**A table of change in volume per atom, distance to the site's neighbours and substitution energy for titanium-doped crystals**

This table collects calculated values for 10 titanium-doped crystals. The properties shown are change in volume per atom, distance to the site's neighbours and substitution energy, and every value comes from PET-OMat-S+D3(BJ) calculations in UPET 0.3.1.

```
crystal,crystal structure,defect,change in volume (%),mean distance to neighbours (Å),substitution energy (eV)
ZrSe2,CdI2 type,"Ti-doped, cell of 27 atoms",-1.54,2.59,0.90
BiSb3Te3Se3,R3m,"Ti-doped, cell of 30 atoms",-1.51,2.72,-1.39
KNaTaNbO6,Pmmm,"Ti-doped, cell of 40 atoms",-0.97,1.98,0.30
ZrO2,P4_2/nmc,"Ti-doped, cell of 24 atoms",-2.03,1.88,1.53
BiSb3Te6,Cm,"Ti-doped, cell of 30 atoms",-1.67,2.84,-1.09
Y2MgS4,spinel,"Ti-doped, cell of 28 atoms",-2.80,2.52,2.45
BiSbTe3,R3m,"Ti-doped, cell of 35 atoms",-1.28,2.84,-0.86
Mn4Al11,P-1,"Ti-doped, cell of 30 atoms",2.09,2.67,0.27
LuYO3,P3m1,"Ti-doped, cell of 30 atoms",-1.40,2.32,2.46
CaF2,fluorite,"Ti-doped, cell of 48 atoms",-1.21,2.27,4.20
```

Comparing any two crystals in the table, the one with the larger distance to the site's neighbours will usually have the lower substitution energy. This is a general pattern rather than a rule without exceptions. We can see an exception when we compare Ti-doped Y2MgS4 with Ti-doped KNaTaNbO6. Ti-doped Y2MgS4 has the larger distance to the site's neighbours (2.52 Å against 1.98 Å), and yet its substitution energy of 2.45 eV is higher than the 0.30 eV of Ti-doped KNaTaNbO6. We find another exception in Ti-doped LuYO3 and Ti-doped ZrO2. Although the distance to the site's neighbours is larger for Ti-doped LuYO3 (2.32 Å) than for Ti-doped ZrO2 (1.88 Å), the substitution energy of Ti-doped LuYO3, 2.46 eV, is higher than that of Ti-doped ZrO2, which is 1.53 eV. On average, the substitution energy is -1.11 eV for the 3 crystals that contain tellurium and 1.73 eV for all the others. Of all the crystals in the table, Ti-doped CaF2 has the highest substitution energy, at 4.20 eV, and Ti-doped BiSb3Te3Se3 has the lowest substitution energy, at -1.39 eV. The defects here are neutral, and their energies are given for atoms exchanged with the pure elements.